**Table of maximum zone-centre phonon frequency without LO shift, density and minimum optical phonon frequency: crystals that contain antimony**

The table collects calculated maximum zone-centre phonon frequency without LO shift, density and minimum optical phonon frequency for 10 crystals that contain antimony. The method was PET-OMat-S, and the program UPET.

| crystal | structure | max. phonon at Γ, no LO shift (cm⁻¹) | density (g/cm³) | min. optical phonon at Γ (cm⁻¹) |
|---|---|---|---|---|
| Zn3Sb2 | P4_2/nmc | 187 | 5.6 | -30 |
| Au3Sn2Sb4 | P-3m1 | 126 | 9.1 | 27 |
| In3Sb2As | Imm2 | 196 | 5.4 | 37 |
| VGaSb4O10 | Cm | 884 | 5.2 | 42 |
| GaInSbAs | Pmm2 | 210 | 5.3 | 49 |
| Ga2InSb2As | Imm2 | 232 | 5.3 | 52 |
| NaCo4Sb12 | Im-3 | 240 | 7.4 | 69 |
| Al3BSbAs2P | Amm2 | 545 | 3.8 | 81 |
| Al2GaSbN2 | P2_1 | 628 | 5.0 | 97 |
| Al2SbP | R-3m | 321 | 4.3 | 100 |

The density ranges from 3.8 g/cm³ for Al3BSbAs2P to 9.1 g/cm³ for Au3Sn2Sb4. On the whole, the maximum zone-centre phonon frequency without LO shift is lower where the density is higher, though the tendency is not without exceptions. The tendency has exceptions. One is VGaSb4O10, which has a higher density than Al3BSbAs2P (5.2 g/cm³ against 3.8 g/cm³) but a maximum zone-centre phonon frequency without LO shift of 884 cm⁻¹, higher than the 545 cm⁻¹ of Al3BSbAs2P. Averaged over the 3 crystals that contain aluminium, the density is 4.4 g/cm³. Over the remaining crystals it is 6.2 g/cm³. In the table, a negative frequency stands for an imaginary one. An imaginary frequency shows that the structure is not stable in this form.